**Films that contain oxygen: band gap and electron affinity**

For 8 films that contain oxygen I calculated the band gap and electron affinity with r2SCAN, using the unnamed plane-wave code. The results are in the table below. The crystal structures were relaxed with PBE before these calculations.

\begin{tabular}{lrrrr}
\hline
crystal & crystal structure & film & band gap (eV) & electron affinity (eV) \\
\hline
Sr2ZrHfO6(100) & I4/m & 8.7 Å & 4.13 & 1.97 \\
SrTiO3(100) & I4/mcm & 5.6 Å & 3.47 & 2.24 \\
NaNbO3(10-11) & R-3 & 13.4 Å & 4.26 & 2.58 \\
Li2VO3(010) & Cc & 4.2 Å & 0.80 & 2.64 \\
MgCoO2(100) & Pmn2\_1 & 9.8 Å & 0.95 & 3.22 \\
TiWO5(100) & Pmn2\_1 & 3.8 Å & 3.06 & 4.23 \\
Ni2O3(0001) & R-3c & 4.4 Å & 0.88 & 4.76 \\
SnO2(100) & P4\_2/nmc & 14.4 Å & 0.78 & 6.17 \\
\hline
\end{tabular}

Band gap ranges from 0.78 eV for SnO2(100) up to 4.26 eV for NaNbO3(10-11). On the whole, electron affinity falls as band gap rises in this table, with some exceptions. One exception is TiWO5(100): its band gap is larger than that of Li2VO3(010) (3.06 eV against 0.80 eV), yet its electron affinity is larger (4.23 eV against 2.64 eV).